Volume per atom and density calculated for crystals that contain oxygen

Using the unnamed code with PBE0, we computed the volume per atom and density of 9 crystals that contain oxygen. The results are listed in the table.

```
crystal           volume per atom (Å³)  density (g/cm³)
V2O5 (C2/c)                     10.213            4.224
Ca2SiO4 (I4/mmm)                10.559            3.869
HfTi3O8 (Immm)                  10.854            5.738
TaVO5 (P-1)                     11.133            6.646
CaGeO3 (R-3)                    11.554            4.619
Ti3SnO8 (C222)                  11.911            4.534
CaSnO3 (R-3)                    13.340            5.148
CaPbO3 (R-3)                    14.337            6.840
Bi2SeO2 (I4/mmm)                18.393            9.551
```

Crystals with a higher density tended to have a larger volume per atom as well. The trend was broken by HfTi3O8 and Ti3SnO8: although the density of HfTi3O8 (5.738 g/cm³) was higher than that of Ti3SnO8 (4.534 g/cm³), its volume per atom (10.854 Å³) was smaller than that of Ti3SnO8 (11.911 Å³).

TaVO5 and CaSnO3 likewise went against the tendency. In our results TaVO5 showed the higher density (6.646 g/cm³ versus 5.148 g/cm³) together with a smaller volume per atom (11.133 Å³ versus 13.340 Å³). Density equals the mean atomic mass divided by the volume per atom. When the mass was taken in u and the volume in Å³, a factor of 1.6605 converted the result to g/cm³.